For 9 crystals that contain oxygen, the density, formation energy and volume per atom were computed with r2SCAN+D3(BJ). The program used was the unnamed code. The table summarises the results. The mean atomic mass given in the table is not a result of the calculations. It follows directly from the chemical formula.

```
crystal    structure  density (g/cm³)  formation energy (eV/atom)  volume per atom (Å³)  mean atomic mass (u)
H2C6S2I2O        P-1              3.1                        0.02                 16.86                 31.38
Te2H3C4NO        P-1              3.5                        0.00                 14.53                 30.57
H8C9O         P2_1/c              1.4                       -0.15                  8.75                  7.34
H3C4S2NO         P-1              1.8                       -0.20                 12.21                 13.20
ZrSnO4        I4_1/a              6.7                       -2.78                 11.36                 45.66
Sr2SiO4       I4/mmm              5.3                       -3.15                 11.86                 38.19
Ca2SiO4       I4/mmm              3.9                       -3.25                 10.45                 24.61
Al2O3           R-3c              4.0                       -3.36                  8.42                 20.39
BaTiO3          P4mm              6.0                       -3.46                 12.80                 46.64
```

Of the crystals in the table, H2C6S2I2O has the highest formation energy, 0.02 eV/atom, and BaTiO3 has the lowest, -3.46 eV/atom. When we compare density and formation energy, we find that they tend to move in opposite directions: a higher density mostly goes with a lower formation energy. The trend does not hold for ZrSnO4 and Al2O3. Although the density of ZrSnO4 is higher (6.7 g/cm³ compared with 4.0 g/cm³), its formation energy of -2.78 eV/atom is higher than the -3.36 eV/atom of Al2O3. One more exception can be observed. Here H2C6S2I2O shows a higher density than H8C9O, with 3.1 g/cm³ against 1.4 g/cm³, while the formation energy of H2C6S2I2O (0.02 eV/atom) is higher than that of H8C9O (-0.15 eV/atom). Averaged over the 4 crystals that contain carbon, the formation energy comes to -0.08 eV/atom, compared with -3.20 eV/atom for the others.